Computed mean nearest-neighbour distance and density of states near the Fermi level for single layers that contain sulfur

The mean nearest-neighbour distance and density of states near the Fermi level shown here for 7 single layers that contain sulfur were not measured but calculated, with PBEsol as implemented in VASP 6.6.1.

```
crystal        mean nearest-neighbour distance (Å)  DOS within 0.2 eV of the Fermi level (states/eV per atom)
WSnSe2S2                                     2.468                                                       0.32
Nb2PdS6                                      2.390                                                       0.16
Nb2Pt2Te3SeS4                                2.467                                                       0.58
TaNbTe2S2                                    2.552                                                       0.84
Hf2MoS6                                      2.463                                                       0.56
CrCoS2I2                                     2.392                                                       0.29
HfTaSe2S2                                    2.515                                                       0.33
```

On the whole, the density of states near the Fermi level increased with the mean nearest-neighbour distance, so that crystals with a larger mean nearest-neighbour distance mostly had a higher density of states near the Fermi level. This did not hold for WSnSe2S2 and Hf2MoS6. The mean nearest-neighbour distance of WSnSe2S2, 2.468 Å, exceeded that of Hf2MoS6, 2.463 Å, but the density of states near the Fermi level of WSnSe2S2 was lower, at 0.32 states/eV per atom against 0.56 states/eV per atom.

HfTaSe2S2 and Nb2Pt2Te3SeS4 also departed from the tendency: the mean nearest-neighbour distance of HfTaSe2S2 was larger (2.515 Å compared with 2.467 Å), but its density of states near the Fermi level (0.33 states/eV per atom) was lower than the density of states near the Fermi level of Nb2Pt2Te3SeS4 (0.58 states/eV per atom). The mean nearest-neighbour distance ranged from 2.390 Å for Nb2PdS6 to 2.552 Å for TaNbTe2S2.